Here are 10 point defects in crystals that contain magnesium with their distance to the site's neighbours and gap between filled and empty levels. Every value comes from an HSE06 calculation in the unnamed plane-wave code.

```
crystal       crystal structure                      defect  mean distance to neighbours (Å)  gap between filled and empty levels (eV)
La2MgHfO6                P2_1/c   S-doped, cell of 40 atoms                            2.360                                      5.39
MgWO4                      P2/c                    12.5% Cu                            2.099                                      3.42
MgSiN2                   Pna2_1                    6.25% Se                            2.337                                      1.46
MgBi2O6                P4_2/mnm                      25% As                            1.852                                      1.19
Mg2PN3                   Cmc2_1  In-doped, cell of 48 atoms                            2.312                                      0.90
MgTe                        R3m  Bi-doped, cell of 42 atoms                            2.909                                      0.86
Mg3Pb4Se4S3                 R3m  As-doped, cell of 42 atoms                            2.851                                      0.00
MgCu2GeTe4                I-42m  Cd-doped, cell of 32 atoms                            2.811                                      0.00
MgTiNi2Sb2                I-42d                    6.25% Te                            2.827                                      0.00
Mg2Zn2Hg3Te7                 Cm                    4.76% Sb                            2.717                                      0.00
```

- As the distance to the site's neighbours goes up, the gap between filled and empty levels mostly goes down.
- Take S-doped La2MgHfO6 and MgBi2O6 with 25% As: the distance to the site's neighbours is larger for S-doped La2MgHfO6 (2.360 Å against 1.852 Å), but the gap between filled and empty levels is larger (5.39 eV against 1.19 eV).
- The same thing happens with Bi-doped MgTe and Cd-doped MgCu2GeTe4. Bi-doped MgTe has the larger distance to the site's neighbours of the two, 2.909 Å compared with 2.811 Å, and still its gap between filled and empty levels of 0.86 eV is larger than that of Cd-doped MgCu2GeTe4, which is 0.00 eV.
- S-doped La2MgHfO6 and MgSiN2 with 6.25% Se have nearly the same distance to the site's neighbours, 2.360 Å and 2.337 Å, but clearly different gaps between filled and empty levels, 5.39 eV and 1.46 eV.
- For the 3 crystals that contain oxygen, the mean gap between filled and empty levels comes to 3.33 eV. The others average 0.46 eV.